# Computed mean nearest-neighbour distance and density of states near the Fermi level for a set of crystals of space group Pmmm

The table below lists the mean nearest-neighbour distance and density of states near the Fermi level of 10 crystals of space group Pmmm. All values were calculated with PBEsol in CP2K.

```
crystal	mean nearest-neighbour distance (Å)	DOS within 0.2 eV of the Fermi level (states/eV per atom)
PtGe3S4	2.569	0.3
Ta3Si5	2.551	0.4
Ta3NbC4	2.209	0.3
CoNiIrMo	2.571	1.1
TiVSi2	2.538	0.7
Na6SiTe	2.917	0.3
Ti3NbSi4	2.588	0.6
Hf2TaNbSi4	2.627	0.5
Ta3NbGe4	2.612	0.6
Ta3NbSi4	2.556	0.6
```

The mean nearest-neighbour distance ranges from 2.209 Å for Ta3NbC4 to 2.917 Å for Na6SiTe. If the density of states near the Fermi level and the mean nearest-neighbour distance of the crystals are compared, no clear pattern is found. The series Ta3NbC4 2.209 Å, Ta3NbSi4 2.556 Å, Ta3NbGe4 2.612 Å shows what happens when one element is moved down its group of the periodic table: the mean nearest-neighbour distance increases at every step.